The table below lists the ionisation energy, electron affinity and band gap of 10 films that contain sulfur, as calculated with vdW-DF-cx in SIESTA 5.4.2. Before the calculations, the structures were relaxed with PBEsol.

| crystal | crystal structure | film | ionisation energy (eV) | electron affinity (eV) | band gap (eV) |
|---|---|---|---|---|---|
| ZrS2(010) | P2_1/c | 12.7 Å | 3.9 | 3.2 | 0.71 |
| Y2SO2(11-20) | P-3m1 | 5.6 Å | 3.9 | 1.9 | 2.07 |
| Cs2RbKS6(010) | Cm | 11.4 Å | 4.1 | 2.6 | 1.52 |
| SnPbSeS(11-20) | R3m | 8.4 Å | 4.4 | 3.5 | 0.92 |
| CdPbSeS(11-20) | R3m | 4.1 Å | 5.1 | 3.2 | 1.90 |
| MgS2(11-20) | R-3m | 7.9 Å | 5.1 | 4.0 | 1.17 |
| Sc2S3(010) | C2/m | 16.4 Å | 5.3 | 4.2 | 1.04 |
| MgZn2CdS4(11-20) | R3m | 7.8 Å | 6.0 | 3.4 | 2.65 |
| LiAlS2(11-20) | R3m | 5.6 Å | 6.1 | 4.1 | 1.95 |
| GaInS3(10-10) | R32 | 7.4 Å | 6.2 | 4.7 | 1.44 |

A larger electron affinity is usually accompanied by a higher ionisation energy in this table. Not every crystal fits. MgS2(11-20) has a larger electron affinity than MgZn2CdS4(11-20) (4.0 eV against 3.4 eV), but a lower ionisation energy (5.1 eV against 6.0 eV).